Using PBEsol in VASP, we calculated the volume per atom and bulk modulus of 9 crystals of space group Pm-3m, and the results are listed below.

| crystal | volume per atom (Å³) | bulk modulus (GPa) |
|---|---|---|
| HfRh3B | 13.535 | 248.35 |
| Lu3GaN4 | 12.367 | 190.14 |
| Ba3GeO4 | 19.426 | 84.07 |
| Sn4AsP3 | 21.567 | 80.11 |
| Mg3SnO | 16.379 | 75.08 |
| GaIn3As4 | 21.723 | 74.16 |
| CuAg3Br4 | 21.858 | 55.35 |
| Mg8Ge3Sn | 22.433 | 50.57 |
| KNa3Cl4 | 24.524 | 23.54 |

For volume per atom, the extremes are KNa3Cl4 (24.524 Å³), with the largest value, and Lu3GaN4 (12.367 Å³), with the smallest value. On the whole, volume per atom and bulk modulus pull in opposite directions here: where the volume per atom is larger, the bulk modulus is usually lower. Counterexample: HfRh3B, volume per atom 13.535 Å³, bulk modulus 248.35 GPa, against Lu3GaN4, volume per atom 12.367 Å³, bulk modulus 190.14 GPa. The volume per atom is larger for HfRh3B, the bulk modulus higher.